**Mean nearest-neighbour distance and surface energy across a set of films with (001) faces**

For 10 films with (001) faces, we calculated the mean nearest-neighbour distance and surface energy with SevenNet-0, running SevenNet 0.13.0. Here is what came out.

```
crystal      crystal structure    film  mean nearest-neighbour distance (Å)  surface energy (J/m²)
Ta(001)                    bcc  10.0 Å                                 2.83                  2.679
RhRu2(001)                C2/m   6.1 Å                                 2.53                  2.328
Ni(001)                    fcc   8.8 Å                                 2.47                  1.982
PtO2(001)                 Pnnm   4.7 Å                                 1.94                  1.683
ZrN(001)             rock salt   6.8 Å                                 2.26                  1.339
HfSO(001)                P2_13  11.3 Å                                 2.19                  1.289
HfO2(001)             I4_1/amd   5.2 Å                                 2.07                  1.218
VO2(001)                rutile   5.7 Å                                 1.78                  0.970
TiO2(001)                 C2/m  19.0 Å                                 1.87                  0.360
RbBiO2(001)               C2/c   7.6 Å                                 2.30                  0.286
```

The surface energy ranges from 0.286 J/m² for RbBiO2(001) up to 2.679 J/m² for Ta(001). As a rough rule here, the larger the mean nearest-neighbour distance, the higher the surface energy. RbBiO2(001) and PtO2(001) go against this. The mean nearest-neighbour distance of RbBiO2(001) is larger (2.30 Å versus 1.94 Å), but its surface energy, 0.286 J/m², is lower than the 1.683 J/m² of PtO2(001). With a mean nearest-neighbour distance of 2.26 Å for ZrN(001) and 2.30 Å for RbBiO2(001), the two are close, yet the surface energy is 1.339 J/m² for ZrN(001) and 0.286 J/m² for RbBiO2(001).